### Table of defect formation energy and gap between filled and empty levels for zinc interstitials

Calculations with PBEsol, performed in VASP, provide the defect formation energy and gap between filled and empty levels of the 18 zinc interstitials tabulated below.

<table>
<tr><th>crystal</th><th>crystal structure</th><th>defect</th><th>defect formation energy (eV)</th><th>gap between filled and empty levels (eV)</th></tr>
<tr><td>HgZnTe2</td><td>P-4m2</td><td>Zn interstitial, cell of 33 atoms</td><td>1.753</td><td>0.00</td></tr>
<tr><td>Zn3SeS2</td><td>P3m1</td><td>Zn interstitial, cell of 37 atoms</td><td>2.950</td><td>0.62</td></tr>
<tr><td>NaZnAs</td><td>P4/nmm</td><td>Zn interstitial, cell of 25 atoms</td><td>2.170</td><td>0.00</td></tr>
<tr><td>Zn4TeSe2S</td><td>P-42m</td><td>Zn interstitial, cell of 33 atoms</td><td>2.782</td><td>0.00</td></tr>
<tr><td>Mg2ZnCdO4</td><td>P3m1</td><td>Zn interstitial, cell of 33 atoms</td><td>1.985</td><td>0.47</td></tr>
<tr><td>HfZn4SiO8</td><td>I-4</td><td>Zn interstitial, cell of 29 atoms</td><td>2.740</td><td>1.11</td></tr>
<tr><td>ZnBe3SeO3</td><td>Pm</td><td>Zn interstitial, cell of 33 atoms</td><td>1.918</td><td>1.40</td></tr>
<tr><td>ZnSe</td><td>I-4m2</td><td>Zn interstitial, +1.2% biaxial strain in the (001) plane, cell of 33 atoms</td><td>3.990</td><td>0.05</td></tr>
<tr><td>Zn6TeSe4S</td><td>P3m1</td><td>Zn interstitial, cell of 37 atoms</td><td>2.221</td><td>0.28</td></tr>
<tr><td>Zn2SeS</td><td>P3m1</td><td>Zn interstitial, cell of 37 atoms</td><td>2.653</td><td>0.40</td></tr>
<tr><td>Zn3CdO4</td><td>P3m1</td><td>Zn interstitial, cell of 33 atoms</td><td>1.448</td><td>0.00</td></tr>
<tr><td>ZnO</td><td>wurtzite</td><td>Zn interstitial, cell of 37 atoms</td><td>3.430</td><td>0.00</td></tr>
<tr><td>ZnCd3Se4</td><td>P-43m</td><td>Zn interstitial, cell of 33 atoms</td><td>1.769</td><td>0.65</td></tr>
<tr><td>Zn3Cd2S5</td><td>R3m</td><td>Zn interstitial, cell of 31 atoms</td><td>2.446</td><td>0.29</td></tr>
<tr><td>SrZn2P2</td><td>P-3m1</td><td>Zn interstitial, cell of 31 atoms</td><td>2.056</td><td>0.00</td></tr>
<tr><td>MgZnO2</td><td>Cm</td><td>Zn interstitial, cell of 37 atoms</td><td>4.155</td><td>0.42</td></tr>
<tr><td>ZnS</td><td>P6_3mc</td><td>Zn interstitial, cell of 33 atoms</td><td>3.119</td><td>0.14</td></tr>
<tr><td>MgZn3Te4</td><td>I-42m</td><td>Zn interstitial, cell of 33 atoms</td><td>1.835</td><td>0.17</td></tr>
</table>

The highest defect formation energy in the table belongs to the Zn interstitial in MgZnO2 (4.155 eV), whereas the lowest defect formation energy is found for the Zn interstitial in Zn3CdO4 (1.448 eV). Comparing the columns for defect formation energy and gap between filled and empty levels reveals no consistent trend. A similar defect formation energy does not imply a similar gap between filled and empty levels. For the Zn interstitial in HgZnTe2 and the Zn interstitial in ZnCd3Se4, the defect formation energy is 1.753 eV and 1.769 eV, respectively, while the gap between filled and empty levels is 0.00 eV and 0.65 eV.

All defects considered are neutral. Their energies refer to atoms exchanged with the pure elements.